For 10 crystals of three elements, the mean nearest-neighbour distance, minimum optical phonon frequency and maximum zone-centre phonon frequency without LO shift given below were obtained from SevenNet-0 calculations performed with SevenNet.

| crystal | structure | mean nearest-neighbour distance (Å) | min. optical phonon at Γ (cm⁻¹) | max. phonon at Γ, no LO shift (cm⁻¹) |
|---|---|---|---|---|
| CaZnO2 | P-4m2 | 2.10 | 185.6 | 454 |
| AlFe2Mo | Heusler | 2.53 | 122.9 | 314 |
| TiCoSi | P-62m | 2.42 | 106.2 | 396 |
| HfMoO4 | P2_1/c | 2.05 | 85.1 | 691 |
| SrZrN2 | R-3m | 2.39 | 72.7 | 572 |
| Sr2IN | R-3m | 2.88 | 62.6 | 328 |
| Ga7Sb2P5 | R3m | 2.40 | 25.5 | 340 |
| MgZnBr4 | Cmmm | 2.59 | -78.4 | 277 |
| Lu2MgO4 | I4/mmm | 1.99 | -174.1 | 870 |
| HfGeO3 | cubic perovskite | 2.21 | -294.6 | 625 |

Among the crystals considered, Sr2IN has the largest mean nearest-neighbour distance (2.88 Å) and Lu2MgO4 the smallest (1.99 Å). Crystals with a higher maximum zone-centre phonon frequency without LO shift tend to have a smaller mean nearest-neighbour distance. An exception is TiCoSi: its maximum zone-centre phonon frequency without LO shift (396 cm⁻¹) is higher than that of Ga7Sb2P5 (340 cm⁻¹), yet its mean nearest-neighbour distance (2.42 Å) is larger than that of Ga7Sb2P5 (2.40 Å). The table reports imaginary phonon frequencies as negative numbers. Where such a value occurs, the corresponding structure is not stable in this form.